Values of volume per atom, effective electron mass and density in crystals of space group R-3m

Here are 8 crystals of space group R-3m with their volume per atom, effective electron mass and density. The values were calculated with PBE+D3(BJ), using CP2K 2026.2.

| crystal | volume per atom (Å³) | electron mass (mₑ) | density (g/cm³) |
|---|---|---|---|
| Bi2S3 | 25.35 | 0.18 | 6.736 |
| CdCl2 | 25.27 | 0.36 | 4.015 |
| NaInCl4 | 24.00 | 0.45 | 3.224 |
| CsAgF2 | 20.36 | 0.46 | 5.684 |
| CsAuF2 | 20.35 | 0.52 | 7.506 |
| Cs2ZnSeSO6 | 17.69 | 0.54 | 4.594 |
| CsCuF2 | 17.73 | 0.58 | 5.488 |
| KIF2 | 23.86 | 2.46 | 3.549 |

The volume per atom ranges from 17.69 Å³ for Cs2ZnSeSO6 up to 25.35 Å³ for Bi2S3. As a rough guide, the crystals whose effective electron mass is larger are mostly the ones whose volume per atom is smaller.

The tendency does not hold for KIF2 and CsAuF2. Although KIF2 has a larger effective electron mass (2.46 mₑ against 0.52 mₑ), its volume per atom (23.86 Å³) is larger than that of CsAuF2 (20.35 Å³). If you separate out the 4 crystals that contain caesium, their mean volume per atom is 19.03 Å³, compared with 24.62 Å³ for the rest.